## Maximum zone-centre phonon frequency without LO shift, bulk modulus, minimum optical phonon frequency and density across crystals of space group Cm

Here are 13 crystals of space group Cm. Their maximum zone-centre phonon frequency without LO shift, bulk modulus, minimum optical phonon frequency and density were calculated with PET-OMat-S in UPET 0.3.1.

| crystal | max. phonon at Γ, no LO shift (cm⁻¹) | bulk modulus (GPa) | min. optical phonon at Γ (cm⁻¹) | density (g/cm³) |
|---|---|---|---|---|
| Ta2CrW3C6 | 667 | 335.82 | 128.6 | 13.65 |
| Al3Ga3Bi2SbAs3 | 300 | 48.75 | 48.6 | 5.26 |
| GaInS3 | 373 | 23.37 | 54.2 | 3.69 |
| YAlGaN3 | 699 | 154.33 | 138.7 | 4.82 |
| Al3Ga2As2N3 | 679 | 82.96 | 35.9 | 4.57 |
| Co4NiRh | 286 | 159.99 | 118.6 | 9.57 |
| SrMg2Al2 | 333 | 36.07 | 76.0 | 2.43 |
| Al2In4Sb3P3 | 347 | 50.14 | 31.4 | 4.64 |
| Al5In3P8 | 437 | 72.73 | 50.7 | 3.32 |
| Mo3Si3C5 | 826 | 200.38 | 140.1 | 6.22 |
| VMoH | 1439 | 207.39 | 174.9 | 7.73 |
| Al3NiCu3 | 371 | 131.27 | 102.6 | 6.16 |
| CrRh10W | 262 | 250.46 | 86.5 | 12.48 |

The highest bulk modulus belongs to Ta2CrW3C6 (335.82 GPa) and the lowest to GaInS3 (23.37 GPa). The bulk modulus and the density tend to move together: higher bulk modulus, higher density. Al3Ga2As2N3 breaks the pattern relative to Al3Ga3Bi2SbAs3, with a higher bulk modulus (82.96 GPa vs 48.75 GPa) but a lower density (4.57 g/cm³ vs 5.26 g/cm³).